### Density, lattice parameter c and band gap of crystals of space group P-6 that contain tellurium from calculation

Calculations with PBEsol in VASP supplied the density, lattice parameter c and band gap shown here for 9 crystals of space group P-6 that contain tellurium. Band gaps calculated with PBEsol are usually smaller than measured ones. Not all of these crystals need be makeable, and calculations of this kind do not decide that. Some exist only on paper.

```
crystal     density (g/cm³)   c (Å)  band gap (eV)
Zr6FeTeS                7.4  3.4810           0.00
Ti6FeTeS                6.0  3.2738           0.00
Ba2CuTe3                4.2  5.2226           0.00
Ba2FeTe3                4.1  4.9632           0.00
Ba2MgTe3                3.8  4.8982           1.21
Y3AgTeSeS3              3.5  4.3128           1.61
LiY3TeSeS3              3.0  4.2598           1.56
NaY3TeSeS3              2.9  4.2657           1.34
KY3TeSeS3               2.9  4.2821           1.06
```

For LiY3TeSeS3 1.56 eV, NaY3TeSeS3 1.34 eV, KY3TeSeS3 1.06 eV, where one element moves down its group, the band gap goes down at every step. As a rule, though not always, the entries with a larger band gap show a lower density. For Y3AgTeSeS3 (band gap 1.61 eV, density 3.5 g/cm³) and KY3TeSeS3 (band gap 1.06 eV, density 2.9 g/cm³), the tendency fails: the larger band gap belongs to Y3AgTeSeS3, yet its density is higher. Crystals that contain selenium, 4 in all, reach a mean band gap of 1.39 eV. The remaining ones come to 0.24 eV.